### Crystals of space group P2/m, calculated formation energy and volume per atom

For 10 crystals of space group P2/m, the formation energy and volume per atom were calculated with r2SCAN using the unnamed plane-wave code. The results are given below.

| crystal | formation energy (eV/atom) | volume per atom (Å³) |
|---|---|---|
| Mg3Zn3N4 | -0.4409 | 11.98 |
| Li2YSbSe4 | -1.3322 | 23.26 |
| LuVMo2 | 0.2900 | 17.03 |
| HfNbMo2 | 0.0262 | 17.42 |
| TiNbMo2 | -0.0677 | 16.27 |
| FeRuSe4 | -0.3952 | 17.47 |
| In2Ag9Sn | -0.0120 | 18.51 |
| TaWMo2 | -0.0918 | 16.19 |
| La4N3F3 | -2.6183 | 17.73 |
| ZrNbMo2 | 0.0525 | 17.55 |

In these data, the formation energy gives no clear indication of the volume per atom. The volume per atom ranges from 11.98 Å³ for Mg3Zn3N4 to 23.26 Å³ for Li2YSbSe4. Down one group of the periodic table, the series TiNbMo2 16.27 Å³, ZrNbMo2 17.55 Å³, HfNbMo2 17.42 Å³ shows no consistent direction in the volume per atom.